SevenNet-l3i5 calculations in SevenNet 0.13.0 give the estimated Vickers hardness, minimum optical phonon frequency, Poisson's ratio and longitudinal speed of sound of the 12 crystals of space group Cm listed here.

```
crystal	estimated Vickers hardness (GPa)	min. optical phonon at Γ (cm⁻¹)	Poisson's ratio	longitudinal speed of sound (km/s)
Al4InSb5	2	37	0.3353	3.84
SiGe3Sn2	3	65	0.3310	4.16
In7SbAs2P4	4	41	0.2780	4.14
Al2GaBAs4	5	72	0.2989	4.97
Si4Ge5Sn	5	62	0.2966	5.16
AlGa6As5P2	5	66	0.2825	4.86
Si5Ge6Sn	5	60	0.2939	5.23
Ga7SbAs2P4	5	57	0.2760	4.86
Al7SbAs2P4	5	64	0.2913	6.14
InB4Sb5	5	42	0.2633	4.30
Ga5AsP4	6	76	0.2729	5.28
AlB5P6	13	177	0.2812	9.80
```

Of all entries, AlB5P6 has the highest minimum optical phonon frequency (177 cm⁻¹) and Al4InSb5 the lowest (37 cm⁻¹). In most cases, the crystals with the higher minimum optical phonon frequency also have the higher longitudinal speed of sound. Exceptions exist. For AlGa6As5P2, the minimum optical phonon frequency is 66 cm⁻¹ and the longitudinal speed of sound 4.86 km/s, for Si5Ge6Sn they are 60 cm⁻¹ and 5.23 km/s, so the minimum optical phonon frequency of AlGa6As5P2 is higher while its longitudinal speed of sound is lower. The mean minimum optical phonon frequency is 97 cm⁻¹ among the 3 crystals that contain boron and 59 cm⁻¹ among the rest. In the series Al7SbAs2P4 64 cm⁻¹, Ga7SbAs2P4 57 cm⁻¹, In7SbAs2P4 41 cm⁻¹, one element moves down its group and the minimum optical phonon frequency falls at each step.